### Calculated degree of spin polarisation near the Fermi level, density and volume per atom of crystals of space group I4/mmm

The table below lists the degree of spin polarisation near the Fermi level, density and volume per atom of 8 crystals of space group I4/mmm, as calculated with PBEsol in the unnamed plane-wave code.

```
crystal,degree of spin polarisation (%),density (g/cm³),volume per atom (Å³)
Nb4CrN5,7,8.046,10.2
DyMn2Si2,72,7.253,15.0
Nb4VN5,16,8.042,10.2
Al3Fe2,21,5.292,12.1
Fe2CoPt5,39,17.214,13.8
In2NiCl4,15,4.324,23.6
BaMnSb2,7,6.290,28.8
VPd3,20,10.964,14.0
```

The values for degree of spin polarisation near the Fermi level and density appear unrelated in this table.